### Elastic constant C44, elastic constant C12 and maximum zone-centre phonon frequency without LO shift for a set of crystals that contain magnesium

For each of 9 crystals that contain magnesium the table gives elastic constant C44, elastic constant C12 and maximum zone-centre phonon frequency without LO shift from PET-OMAD-S calculations run in UPET.

| crystal | C44 (GPa) | C12 (GPa) | max. phonon at Γ, no LO shift (cm⁻¹) |
|---|---|---|---|
| MgGaAgPt (F-43m) | 47 | 125.37 | 253.69 |
| CaMg2BiP (P3m1) | 35 | 34.18 | 285.66 |
| MgPt (WC type) | 50 | 102.30 | 306.46 |
| MgSe (rock salt) | 40 | 32.38 | 188.38 |
| MgPb2SeS2 (P-3m1) | 44 | 36.25 | 242.23 |
| Na2Mg3Te4 (P-43m) | 5 | 21.43 | 272.36 |
| Mg4Sc (I4/m) | 32 | 21.91 | 252.57 |
| YMg2AsC (P4mm) | 58 | 43.80 | 623.99 |
| Mg2Pb (antifluorite) | 29 | 25.82 | 199.17 |

No crystal in the table exceeds YMg2AsC in elastic constant C44 (58 GPa), and none falls below Na2Mg3Te4 (5 GPa). Crystals with a higher elastic constant C44 tend to have a higher elastic constant C12. The tendency fails for YMg2AsC compared with MgGaAgPt. Its elastic constant C44 is higher (58 GPa against 47 GPa), but its elastic constant C12 is lower (43.80 GPa against 125.37 GPa).

Whether each of these crystals can actually be made is not settled by such calculations, and some are purely hypothetical.